For 12 iridium-doped crystals, the change in volume per atom and distance to the site's neighbours were calculated with PBE using VASP 6.6.1, and the results are collected below.

```
crystal    crystal structure                                                                defect  change in volume (%)  mean distance to neighbours (Å)
LiRhF6                   R-3                                            Ir-doped, cell of 32 atoms                   0.9                            1.907
LuTaO4                  P2/c                                            Ir-doped, cell of 24 atoms                  -0.5                            1.999
NiRuSi4               P4/mmm                                            Ir-doped, cell of 24 atoms                   0.5                            2.473
CoSi               CsCl type                                            Ir-doped, cell of 32 atoms                   1.8                            2.507
RuAs2                   Pnnm                                            Ir-doped, cell of 24 atoms                   0.4                            2.510
RbKPt4Se6                R3m                                            Ir-doped, cell of 24 atoms                  -0.2                            2.529
HfNi2            cubic Laves                                            Ir-doped, cell of 24 atoms                   1.3                            2.529
AlCo               CsCl type                                            Ir-doped, cell of 32 atoms                   1.4                            2.530
LiCrRu2              Heusler                                            Ir-doped, cell of 32 atoms                   0.1                            2.535
Cu3Pt             Cu3Au type                                            Ir-doped, cell of 32 atoms                  -0.3                            2.622
Co3RhSi4                  R3  Ir-doped, +1.6% biaxial strain in the (0001) plane, cell of 32 atoms                   0.1                            2.633
Al2NiAgRu               I4mm                                            Ir-doped, cell of 25 atoms                   0.2                            2.696
```

The table shows no clear relation between distance to the site's neighbours and change in volume per atom. A mean change in volume per atom of 1.1 % holds for the 3 crystals that contain cobalt, compared with 0.3 % for the remaining ones.

Ir-doped CoSi and Ir-doped LiCrRu2 nearly match in distance to the site's neighbours (2.507 Å, 2.535 Å) but not in change in volume per atom (1.8 %, 0.1 %). The largest change in volume per atom in the table belongs to Ir-doped CoSi (1.8 %), the smallest change in volume per atom to Ir-doped LuTaO4 (-0.5 %).